## Chlorine-doped crystals that contain nitrogen, substitution energy, change in volume per atom and distance to the site's neighbours

Below are 10 chlorine-doped crystals that contain nitrogen with their substitution energy, change in volume per atom and distance to the site's neighbours. All values were calculated in the unnamed plane-wave code at the PBE level.

| crystal | crystal structure | defect | substitution energy (eV) | change in volume (%) | mean distance to neighbours (Å) |
|---|---|---|---|---|---|
| Zr6CN3 | R3 | Cl-doped, cell of 40 atoms | 2.240 | 2.087 | 2.4900 |
| Nb2CN | Imm2 | Cl-doped, cell of 32 atoms | 2.216 | 2.596 | 2.3996 |
| MoN | P6_3mc | Cl-doped, cell of 32 atoms | 3.594 | 2.974 | 2.4116 |
| Hf2CN | C2/m | Cl-doped, cell of 32 atoms | 2.700 | 2.624 | 2.5411 |
| Zr5C2N3 | R-3m | Cl-doped, cell of 40 atoms | 1.887 | 1.838 | 2.5233 |
| W2MoN3 | R32 | Cl-doped, cell of 24 atoms | 4.408 | 4.682 | 2.4386 |
| HfWN2 | P-6m2 | Cl-doped, cell of 36 atoms | 5.279 | 2.349 | 2.3828 |
| Mn2NF | R-3m | Cl-doped, cell of 28 atoms | 1.265 | 6.814 | 2.6822 |
| TaNO | P2_1/c | Cl-doped, cell of 24 atoms | 5.144 | 4.111 | 2.3762 |
| WMoN2 | P6_3/mmc | Cl-doped, cell of 32 atoms | 4.776 | 3.086 | 2.3638 |

Of all entries, Cl-doped Mn2NF shows the largest change in volume per atom (6.814 %) and Cl-doped Zr5C2N3 the smallest (1.838 %). The substitution energy does not follow the change in volume per atom in any obvious way across these crystals. Split by whether they contain carbon: 4 crystals do, with a mean change in volume per atom of 2.286 %, and the rest average 4.003 %. All defects here are neutral, and their energies are for exchange of atoms with the pure elements.